We calculated the change in volume per atom and substitution energy of 12 gallium-doped crystals that contain nitrogen with PBE in VASP, and the results are listed below.

| crystal | crystal structure | defect | change in volume (%) | substitution energy (eV) |
|---|---|---|---|---|
| LiSi2N3 | Cmc2_1 | Ga-doped, cell of 36 atoms | 1.917 | 3.830 |
| AlN | P6_3/mmc | Ga-doped, cell of 32 atoms | 0.999 | 2.366 |
| MnSiN2 | Pna2_1 | Ga-doped, cell of 32 atoms | 0.883 | 2.444 |
| Si3Ge3N8 | Cc | Ga-doped, cell of 28 atoms | 0.819 | 1.026 |
| Sc2AlInN4 | C2/m | Ga-doped, cell of 32 atoms | 0.730 | 2.070 |
| ZnSiN2 | R3m | Ga-doped, cell of 28 atoms | 0.532 | 0.232 |
| Al2PN | P3m1 | Ga-doped, cell of 36 atoms | 0.525 | 1.186 |
| SiGe2Sn3N8 | Imm2 | Ga-doped, cell of 28 atoms | 0.406 | 0.521 |
| ScN | rock salt | Ga-doped, cell of 32 atoms | -0.722 | 4.330 |
| YScInN3 | Imm2 | Ga-doped, cell of 30 atoms | -0.963 | -0.192 |
| In2PN | P3m1 | Ga-doped, cell of 36 atoms | -1.346 | 0.090 |
| Al3InN4 | P-43m | Ga-doped, cell of 32 atoms | -1.994 | -1.567 |

The change in volume per atom and the substitution energy mostly go up together in this table: a larger change in volume per atom usually comes with a higher substitution energy. Not every crystal fits, though. Ga-doped Si3Ge3N8 has a larger change in volume per atom than Ga-doped ScN (0.819 % against -0.722 %), yet a lower substitution energy (1.026 eV against 4.330 eV). The 4 crystals that contain indium have a mean change in volume per atom of -0.893 %. The others average 0.670 %. No crystal here goes above the change in volume per atom of Ga-doped LiSi2N3, which is 1.917 %, or below that of Ga-doped Al3InN4, which is -1.994 %. All defects here are neutral. Their energies refer to atoms exchanged with the pure elements.